Here are 12 crystals of space group Cmmm that contain platinum, each with its net spin moment per atom, density, degree of spin polarisation near the Fermi level and volume per atom. None of these numbers is measured. They come from PBEsol calculations that I ran in VASP 6.6.1.

```
crystal      net moment per atom (μB)  density (g/cm³)  degree of spin polarisation (%)  volume per atom (Å³)
CoNi2Pt                           0.8             13.1                            68.82                  11.8
Fe2Co3Pt                          1.8             11.5                            63.83                  11.7
Ni2PdPt                           0.5             13.7                            60.05                  12.7
Fe2Ni5Pt                          1.2             11.0                            59.25                  11.3
Fe4Co2NiPt                        1.8             10.7                            55.78                  11.5
Fe2CoPt                           1.8             12.4                            51.95                  12.2
Fe3Co4Pt                          1.9             10.8                            45.72                  11.5
MnFePdPt                          1.8             12.4                            42.42                  13.8
Fe2NiPt                           1.6             12.4                            38.96                  12.2
MnFe2Ni2Pt3                       1.4             14.1                            32.52                  12.8
Fe2Ni2Pt3Rh                       1.2             14.6                            29.32                  13.0
MnPt5                             0.8             19.4                            23.02                  14.7
```

MnPt5 has the highest density here (19.4 g/cm³), while Fe4Co2NiPt sits at the other end with 10.7 g/cm³. Crystals with a higher density mostly turn out to have a larger volume per atom as well. Ni2PdPt and MnFePdPt break the pattern. With 13.7 g/cm³, Ni2PdPt has the higher density (against 12.4 g/cm³ for MnFePdPt), while its volume per atom of 12.7 Å³ is smaller than the 13.8 Å³ of MnFePdPt. A crystal's density is its mean atomic mass over its volume per atom. If the mass is given in u and the volume in Å³, a factor of 1.6605 converts the result to g/cm³. The 9 crystals that contain iron average 12.2 g/cm³ in density. The remaining ones average 15.4 g/cm³.